Net spin moment per atom and band gap on the k-point mesh of crystals that contain chromium

Calculations with r2SCAN, run in VASP 6.6.1, provide the net spin moment per atom and band gap on the k-point mesh of the 13 crystals that contain chromium in the table below. The crystal structures come from an earlier relaxation with PBE+U. Zero stands for any gap under 0.1 eV.

```json
[
  {"crystal": "CrCoCu2O4", "structure": "C2/m", "net moment per atom (μB)": 0.86, "gap on the k-point mesh (eV)": 0.00},
  {"crystal": "Cr2ReO6", "structure": "P4_2/mnm", "net moment per atom (μB)": 0.78, "gap on the k-point mesh (eV)": 0.40},
  {"crystal": "Cr4CdCoO8", "structure": "F-43m", "net moment per atom (μB)": 0.64, "gap on the k-point mesh (eV)": 1.57},
  {"crystal": "Rb2Cr6O13", "structure": "C2/m", "net moment per atom (μB)": 0.57, "gap on the k-point mesh (eV)": 0.00},
  {"crystal": "Rb2K2Cr2O5", "structure": "P2_1/c", "net moment per atom (μB)": 0.55, "gap on the k-point mesh (eV)": 0.13},
  {"crystal": "Na2LiCrF6", "structure": "Fm-3m", "net moment per atom (μB)": 0.30, "gap on the k-point mesh (eV)": 3.41},
  {"crystal": "ScZn3CrO6", "structure": "R3m", "net moment per atom (μB)": 0.27, "gap on the k-point mesh (eV)": 0.00},
  {"crystal": "CrIn2O5", "structure": "Cmcm", "net moment per atom (μB)": 0.25, "gap on the k-point mesh (eV)": 0.18},
  {"crystal": "Sr5Cr4FeO14", "structure": "P-3m1", "net moment per atom (μB)": 0.08, "gap on the k-point mesh (eV)": 0.00},
  {"crystal": "Rb2CrCo3F12", "structure": "C2/m", "net moment per atom (μB)": 0.01, "gap on the k-point mesh (eV)": 0.00},
  {"crystal": "VCrCo2O6", "structure": "C2", "net moment per atom (μB)": 0.00, "gap on the k-point mesh (eV)": 0.51},
  {"crystal": "KCrSiO4", "structure": "P2_1", "net moment per atom (μB)": 0.00, "gap on the k-point mesh (eV)": 1.26},
  {"crystal": "K2Nb4Cr2O13", "structure": "C2/m", "net moment per atom (μB)": 0.00, "gap on the k-point mesh (eV)": 0.00}
]
```

In this table, the band gap on the k-point mesh and the net spin moment per atom show no clear relation.